# The band gaps of crystals of space group P4/nmm that contain oxygen

We computed the band gaps of 15 crystals of space group P4/nmm that contain oxygen at the r2SCAN level in VASP, and the table gathers the values. We used structures that had previously been relaxed with PBE. The mean atomic mass in the table is not a calculated quantity. It follows directly from the chemical formula.

```
crystal    band gap (eV)  mean atomic mass (u)
Sr2FeO3F            0.00                    43
CeAsO               0.00                    77
LaCrPO              0.00                    59
LaMnSbO             0.00                    83
LiPd2BiO4           0.62                    62
MgZnO2              1.17                    30
MgSnO2              2.22                    44
Zn3SiO5             2.28                    34
NbAsO5              3.64                    35
NbPO5               3.69                    29
TaAsO5              3.95                    48
Mg3SiO5             4.49                    20
LaClO               4.61                    63
LuClO               5.09                    75
YClO                5.66                    47
```

Averaged over the 3 crystals that contain chlorine, the band gap is 5.12 eV. For the remaining crystals it is 1.84 eV. Knowing the mean atomic mass of a crystal in this set says little about its band gap.